**Calculated shear modulus and Debye temperature of crystals of space group I-4m2**

Below are calculated values of shear modulus and Debye temperature for 8 crystals of space group I-4m2. The calculations used SevenNet-l3i5 in SevenNet 0.13.0. The mean atomic mass is given for reference. It follows from the formula alone.

| crystal | mean atomic mass (u) | shear modulus (GPa) | elastic Debye temperature (K) |
|---|---|---|---|
| BeCd2Se2S | 70.6 | 19 | 230 |
| YSc2InN4 | 43.7 | 101 | 598 |
| Si2Ge3C | 47.7 | 33 | 352 |
| AlGa4As4N | 62.0 | 27 | 285 |
| Si9C | 26.5 | 48 | 562 |
| Al3P2N | 26.2 | 44 | 532 |
| AlCuPt2 | 120.2 | 29 | 202 |
| BaCuIrAs2 | 108.6 | 21 | 191 |

The highest shear modulus here is 101 GPa, for YSc2InN4. The lowest is 19 GPa, for BeCd2Se2S. Where the shear modulus is higher, the Debye temperature is mostly higher too.

AlCuPt2 has a higher shear modulus than BeCd2Se2S, at 29 GPa against 19 GPa. Yet its Debye temperature is lower, at 202 K against 230 K. The mean shear modulus is 57 GPa for the 3 crystals that contain nitrogen. It is 30 GPa for the remaining ones. Some of these crystals exist only on paper. The calculations do not tell which of them can be made.